Crystals that contain mercury: mean nearest-neighbour distance and maximum zone-centre phonon frequency without LO shift

The table lists the mean nearest-neighbour distance and maximum zone-centre phonon frequency without LO shift of 9 crystals that contain mercury. We calculate all values with r2SCAN in VASP 6.6.1.

| crystal | structure | mean nearest-neighbour distance (Å) | max. phonon at Γ, no LO shift (cm⁻¹) |
|---|---|---|---|
| HgO2 | Pa-3 | 1.783 | 812.5 |
| MgHgS2 | R3m | 2.479 | 333.0 |
| Hg4TeSe2S | P-42m | 2.652 | 224.4 |
| HfHg2 | cubic Laves | 2.994 | 213.9 |
| CdHg3Se4 | P-43m | 2.669 | 174.4 |
| Hg2Pt | P4/mmm | 2.813 | 159.1 |
| KHgSb | P6_3mc | 3.048 | 130.8 |
| LaHg2 | P6/mmm | 3.077 | 117.5 |
| HgTe | zinc blende | 2.848 | 100.7 |

LaHg2 has the largest mean nearest-neighbour distance in the table (3.077 Å), and HgO2 has the smallest mean nearest-neighbour distance (1.783 Å). Most crystals follow one pattern here: the larger the mean nearest-neighbour distance, the lower the maximum zone-centre phonon frequency without LO shift. Compared with Hg2Pt, HfHg2 goes against the trend. It has a larger mean nearest-neighbour distance, 2.994 Å instead of 2.813 Å, and still its maximum zone-centre phonon frequency without LO shift of 213.9 cm⁻¹ is higher than the 159.1 cm⁻¹ of Hg2Pt.